Each row holds one of 10 films that contain zinc. The columns give the mean nearest-neighbour distance, minimum direct gap and ionisation energy, calculated with PBE in GPAW 26.7.0.

```json
[
  {"crystal": "ZnSnN2(11-20)", "crystal structure": "R3m", "film": "6.8 Å", "mean nearest-neighbour distance (Å)": 1.994, "minimum direct gap (eV)": 0.296, "ionisation energy (eV)": 5.211},
  {"crystal": "ZnCdO2(11-20)", "crystal structure": "R3m", "film": "5.1 Å", "mean nearest-neighbour distance (Å)": 1.965, "minimum direct gap (eV)": 1.079, "ionisation energy (eV)": 5.679},
  {"crystal": "ZnGeAsP(11-20)", "crystal structure": "R3m", "film": "4.0 Å", "mean nearest-neighbour distance (Å)": 2.337, "minimum direct gap (eV)": 1.220, "ionisation energy (eV)": 5.522},
  {"crystal": "ZnCd2Te3(100)", "crystal structure": "I-4m2", "film": "6.8 Å", "mean nearest-neighbour distance (Å)": 2.732, "minimum direct gap (eV)": 1.480, "ionisation energy (eV)": 5.230},
  {"crystal": "ZnTe(10-10)", "crystal structure": "wurtzite", "film": "11.3 Å", "mean nearest-neighbour distance (Å)": 2.618, "minimum direct gap (eV)": 1.573, "ionisation energy (eV)": 5.224},
  {"crystal": "ZnSe(10-10)", "crystal structure": "–", "film": "10 Å, Se at the surface", "mean nearest-neighbour distance (Å)": 2.426, "minimum direct gap (eV)": 1.650, "ionisation energy (eV)": 5.691},
  {"crystal": "ZnCd2S3(11-20)", "crystal structure": "P3m1", "film": "8.1 Å", "mean nearest-neighbour distance (Å)": 2.405, "minimum direct gap (eV)": 1.834, "ionisation energy (eV)": 6.038},
  {"crystal": "Zn2CdS3(100)", "crystal structure": "I-4m2", "film": "7.9 Å", "mean nearest-neighbour distance (Å)": 2.344, "minimum direct gap (eV)": 1.959, "ionisation energy (eV)": 5.968},
  {"crystal": "MgZn2SeS2(100)", "crystal structure": "I-4m2", "film": "6.0 Å", "mean nearest-neighbour distance (Å)": 2.361, "minimum direct gap (eV)": 2.161, "ionisation energy (eV)": 5.756},
  {"crystal": "ZnCl2(110)", "crystal structure": "I-42d", "film": "6.2 Å", "mean nearest-neighbour distance (Å)": 2.204, "minimum direct gap (eV)": 3.868, "ionisation energy (eV)": 7.640}
]
```

- A higher ionisation energy tends to go with a larger minimum direct gap. The rule does not hold for every pair.
- Against the trend, the minimum direct gap of ZnCdO2(11-20) is smaller than that of ZnTe(10-10), at 1.079 eV against 1.573 eV. This holds although the ionisation energy of ZnCdO2(11-20) is higher, at 5.679 eV against 5.224 eV.
- The largest value of the minimum direct gap is 3.868 eV, for ZnCl2(110). The smallest is 0.296 eV, for ZnSnN2(11-20).